### Calculated change in volume per atom, distance to the site's neighbours and maximum gap near the Fermi level of point defects in crystals that contain phosphorus

This table contains calculated values of change in volume per atom, distance to the site's neighbours and maximum gap near the Fermi level for 17 point defects in crystals that contain phosphorus. All calculations were done in GPAW 26.7.0 using PBE.

| crystal | crystal structure | defect | change in volume (%) | mean distance to neighbours (Å) | max. gap near the Fermi level (eV) |
|---|---|---|---|---|---|
| Cs2Na2PBr | P4mm | 12.5% Pb | 3.48 | 2.76 | 0.26 |
| InP | I-4m2 | C-doped, −1.5% biaxial strain in the (001) plane, cell of 32 atoms | −1.88 | 2.23 | 0.48 |
| BP | wurtzite | As-doped, cell of 36 atoms | 0.94 | 2.05 | 1.09 |
| AlIn2AsP2 | P3m1 | C-doped, cell of 24 atoms | −3.74 | 2.18 | 0.76 |
| Al2InAsP2 | Cm | 25% Se | 3.49 | 2.65 | 0.56 |
| Li3PSe4 | I-42m | Zn-doped, cell of 32 atoms | 0.08 | 2.49 | 1.64 |
| Al3In3As5P | P3m1 | Zn-doped, cell of 36 atoms | −0.30 | 2.50 | 0.41 |
| Al2AsP | P-4m2 | 25% S | −0.44 | 2.47 | 1.14 |
| Zn2PBr | R3m | S-doped, +1% biaxial strain in the (0001) plane, cell of 28 atoms | −0.22 | 2.38 | 0.34 |
| Al5AsP4 | R3m | Ge-doped, cell of 30 atoms | 1.14 | 2.47 | 1.03 |
| BaCa2AsP | P4mm | Te-doped, cell of 30 atoms | 2.90 | 3.11 | 1.63 |
| AlP | zinc blende | Cd-doped, cell of 32 atoms | 1.25 | 2.54 | 1.56 |
| Al4InAs2P3 | R3m | C-doped, cell of 30 atoms | −3.47 | 2.04 | 1.25 |
| Al2SbP | P-4m2 | Cd-doped, cell of 32 atoms | 0.83 | 2.68 | 0.39 |
| GaBP2 | R3m | 14.3% Cd | 0.57 | 2.42 | 0.30 |
| Na3BP2 | P2_1/c | Se-doped, cell of 24 atoms | 1.75 | 1.95 | 1.27 |
| Li4Zn4As3P | P-43m | In-doped, cell of 24 atoms | 4.68 | 2.69 | 0.41 |

Zn-doped Li3PSe4 has the largest maximum gap near the Fermi level (1.64 eV) and Cs2Na2PBr with 12.5% Pb the smallest (0.26 eV). A clear trend of the distance to the site's neighbours with the maximum gap near the Fermi level is not found for these crystals. The maximum gap near the Fermi level of Zn-doped Li3PSe4 is 1.64 eV and that of Te-doped BaCa2AsP is 1.63 eV, almost equal. Their distances to the site's neighbours differ clearly, 2.49 Å against 3.11 Å.